Crystals that contain cadmium and their calculated band gap, effective electron mass and effective hole mass

The values in the table come from PBE+D3 calculations in GPAW and give the band gap, effective electron mass and effective hole mass of 10 crystals that contain cadmium. The calculations start from crystal structures relaxed with PBEsol.

| crystal | structure | band gap (eV) | electron mass (mₑ) | hole mass (mₑ) |
|---|---|---|---|---|
| Mg4ZnCdO6 | P1 | 2.0 | 0.3 | 1.153 |
| Mg3Zn2CdO6 | P1 | 1.7 | 0.3 | 0.940 |
| CdS | wurtzite | 1.2 | 0.1 | 0.350 |
| Zn2Cd2SeS3 | P3m1 | 0.8 | 0.1 | 0.375 |
| CaCd2P2 | P-3m1 | 1.0 | 0.1 | 0.188 |
| MgCdTe2 | R3m | 1.4 | 0.1 | 0.261 |
| Cd4SeS3 | Pm | 1.0 | 0.1 | 0.301 |
| Cd4TeS3 | Cm | 0.5 | 0.1 | 0.260 |
| Cd4Te3S | Cm | 0.5 | 0.1 | 0.182 |
| CdTe | wurtzite | 0.8 | 0.1 | 0.190 |

Crystals with a larger effective hole mass tend to have a larger band gap as well, though the relation is not strict. Compared with MgCdTe2, Zn2Cd2SeS3 has a larger effective hole mass, 0.375 mₑ against 0.261 mₑ, but a band gap that is smaller, 0.8 eV against 1.4 eV. With 0.261 mₑ and 0.260 mₑ, the effective hole mass of MgCdTe2 and Cd4TeS3 is almost equal, while the band gap is 1.4 eV for MgCdTe2 and 0.5 eV for Cd4TeS3. The mean band gap is 1.7 eV among the 3 crystals that contain magnesium and 0.8 eV among the others.